For 12 crystals with the Heusler structure, the minimum optical phonon frequency and lattice parameter a were calculated with PBE using VASP. The results are given in the table.

```
crystal  min. optical phonon at Γ (cm⁻¹)  a (Å)
LiAg2Sb                             76.2  6.769
TiHgPt2                             68.2  6.481
LiAl2Ni                            210.8  5.888
Li2MgCd                            129.9  6.693
NbAlFe2                            228.4  5.909
TaCo2Ag                            153.3  6.033
Li2CuSn                             73.9  6.306
LiGa2Ni                            158.0  5.926
LiGa2Pd                            133.4  6.193
LiGa2Pt                            124.4  6.179
Ti2CdHg                            105.4  6.712
Li2MgIn                            140.8  6.712
```

Crystals with a larger lattice parameter a tend to have a lower minimum optical phonon frequency, although not without exception. Li2MgIn and Li2CuSn do not follow this trend. Li2MgIn has the larger lattice parameter a (6.712 Å against 6.306 Å), but its minimum optical phonon frequency is higher (140.8 cm⁻¹ against 73.9 cm⁻¹).